What follows is a table of density, maximum zone-centre phonon frequency without LO shift and volume per atom for 13 crystals of space group P3m1, computed with LDA in GPAW.

| crystal | density (g/cm³) | max. phonon at Γ, no LO shift (cm⁻¹) | volume per atom (Å³) |
|---|---|---|---|
| GaAuTe2 | 7.40 | 209.6 | 29.264 |
| ZnHgSe2 | 7.16 | 216.9 | 24.587 |
| GaInAs2 | 5.61 | 254.7 | 24.766 |
| Cd3SeS2 | 5.36 | 301.5 | 24.780 |
| CdHgS2 | 6.46 | 303.5 | 24.218 |
| MgZn2S3 | 3.56 | 390.7 | 19.530 |
| Si2Ge3Sn | 4.72 | 397.5 | 23.045 |
| Si3Ge5 | 4.37 | 409.1 | 21.227 |
| SiGe | 3.99 | 414.9 | 20.941 |
| LiInSe2 | 4.71 | 416.9 | 24.639 |
| ZnBeTeSe | 5.45 | 523.0 | 21.392 |
| Si3C | 2.80 | 716.5 | 14.267 |
| InBN2 | 6.35 | 1160.0 | 10.044 |

Of all entries, InBN2 shows the highest maximum zone-centre phonon frequency without LO shift, 1160.0 cm⁻¹, and GaAuTe2 the lowest, 209.6 cm⁻¹. In general, a higher maximum zone-centre phonon frequency without LO shift goes with a smaller volume per atom in this table. Not every crystal follows the trend. For LiInSe2 the maximum zone-centre phonon frequency without LO shift is 416.9 cm⁻¹, higher than the 390.7 cm⁻¹ of MgZn2S3, and still its volume per atom (24.639 Å³) is larger than that of MgZn2S3 (19.530 Å³). Splitting the table, the 3 crystals that contain indium average 610.5 cm⁻¹ in maximum zone-centre phonon frequency without LO shift, and the others 388.3 cm⁻¹. With LDA, volumes tend to be slightly too small, and densities correspondingly slightly too high.